Maximum gap near the Fermi level and maximum atomic spin moment across a set of point defects in crystals that contain oxygen

For 9 point defects in crystals that contain oxygen, we calculated the maximum gap near the Fermi level and maximum atomic spin moment with SCAN, running VASP 6.6.1. Here is what came out. For the geometry, we relied on structures relaxed earlier with PBE.

```
crystal    crystal structure                                             defect  max. gap near the Fermi level (eV)  max. spin moment of an atom (μB)
SrTiO3                    Cm  25% V, +0.75% biaxial strain in the (11-20) plane                               0.912                               0.9
ScAlO3                   R32                                            16.7% F                               3.854                               0.4
ZrO2                P4_2/nmc                         Nb-doped, cell of 24 atoms                               3.223                               0.8
LiYO2                 P2_1/c                 Li-on-Y antisite, cell of 32 atoms                               4.471                               0.4
CoCO3                   R-3c                         Ni-doped, cell of 40 atoms                               1.842                               2.7
WO3                   P4/nmm                        W vacancy, cell of 31 atoms                               0.663                               1.3
Sc2FeBiO6                 R3                  Bi interstitial, cell of 41 atoms                               0.572                               4.0
Zr3HfO8                 Pmm2                          P-doped, cell of 24 atoms                               1.220                               0.3
SiGeO4                  P2_1                          B-doped, cell of 24 atoms                               4.029                               0.3
```

On the whole, the maximum gap near the Fermi level goes down as the maximum atomic spin moment goes up, although some crystals may not fit the trend. A case that breaks the pattern is ScAlO3 with 16.7% F next to P-doped Zr3HfO8. Its maximum atomic spin moment is larger, 0.4 μB compared with 0.3 μB, and still its maximum gap near the Fermi level is larger, 3.854 eV compared with 1.220 eV. A further exception is Ni-doped CoCO3 compared with SrTiO3 with 25% V. Although the maximum atomic spin moment of Ni-doped CoCO3 is larger (2.7 μB versus 0.9 μB), its maximum gap near the Fermi level is larger (1.842 eV versus 0.912 eV).